For 9 crystals that contain oxygen, I calculated the mean nearest-neighbour distance, minimum direct gap and formation energy with r2SCAN in GPAW. The results are in the table below.

| crystal | mean nearest-neighbour distance (Å) | minimum direct gap (eV) | formation energy (eV/atom) |
|---|---|---|---|
| Ta2O5 (Cmmm) | 1.9330 | 3.30 | -3.065 |
| Bi2O3 (P-3m1) | 2.3662 | 1.87 | -1.162 |
| BaSnB2O6 (R-3) | 1.5788 | 4.88 | -2.603 |
| SiCO4 (P2_1) | 1.4141 | 7.44 | -1.880 |
| NbAlPb2O6 (P4/mmm) | 2.0886 | 1.21 | -2.340 |
| Ti2GeO6 (C222) | 1.7729 | 4.24 | -2.672 |
| SrPbO3 (I4/mcm) | 2.2433 | 0.44 | -1.913 |
| KNbO3 (R3m) | 2.0437 | 4.00 | -2.808 |
| CaZn2O3 (P3m1) | 1.9962 | 1.66 | -1.978 |

The largest minimum direct gap belongs to SiCO4 (7.44 eV), and the smallest minimum direct gap to SrPbO3 (0.44 eV). There is a general tendency for the mean nearest-neighbour distance to be smaller where the minimum direct gap is larger. An exception can be seen in Bi2O3, whose minimum direct gap (1.87 eV) is larger than that of NbAlPb2O6 (1.21 eV), while its mean nearest-neighbour distance (2.3662 Å) is larger than that of NbAlPb2O6 (2.0886 Å).